Crystals of space group C222_1: minimum optical phonon frequency and Debye temperature

The table lists the minimum optical phonon frequency and Debye temperature of 15 crystals of space group C222_1, calculated with MACE-MPA-0 in MACE.

<table>
<tr><th>crystal</th><th>min. optical phonon at Γ (cm⁻¹)</th><th>elastic Debye temperature (K)</th></tr>
<tr><td>NaLiAl2Se4</td><td>22.74</td><td>182</td></tr>
<tr><td>GePb3C2</td><td>49.94</td><td>195</td></tr>
<tr><td>AlGaBSb3</td><td>56.64</td><td>250</td></tr>
<tr><td>Na2HgSiO4</td><td>33.78</td><td>280</td></tr>
<tr><td>GeSn3C2</td><td>70.00</td><td>293</td></tr>
<tr><td>NaLiAl2S4</td><td>28.43</td><td>294</td></tr>
<tr><td>SnSiO4</td><td>52.53</td><td>308</td></tr>
<tr><td>Na2CdSiO4</td><td>46.20</td><td>347</td></tr>
<tr><td>AlGaBAs3</td><td>79.76</td><td>347</td></tr>
<tr><td>Na2ZnSiO4</td><td>44.48</td><td>402</td></tr>
<tr><td>AlGaBP3</td><td>99.18</td><td>478</td></tr>
<tr><td>Na2MgSiO4</td><td>57.01</td><td>502</td></tr>
<tr><td>NaLiAl2O4</td><td>86.97</td><td>616</td></tr>
<tr><td>SiCO4</td><td>83.62</td><td>706</td></tr>
<tr><td>AlGaBN3</td><td>189.31</td><td>842</td></tr>
</table>

With some exceptions, the crystals with a higher Debye temperature are also those with a higher minimum optical phonon frequency. An exception is Na2ZnSiO4: its Debye temperature is higher than that of GeSn3C2 (402 K against 293 K), yet its minimum optical phonon frequency is lower (44.48 cm⁻¹ against 70.00 cm⁻¹). The same deviation occurs for NaLiAl2S4 relative to GePb3C2. The higher Debye temperature belongs to NaLiAl2S4 (294 K vs. 195 K), but its minimum optical phonon frequency is lower (28.43 cm⁻¹ vs. 49.94 cm⁻¹). AlGaBN3 has the highest Debye temperature of all entries, 842 K, while NaLiAl2Se4 has the lowest Debye temperature, 182 K.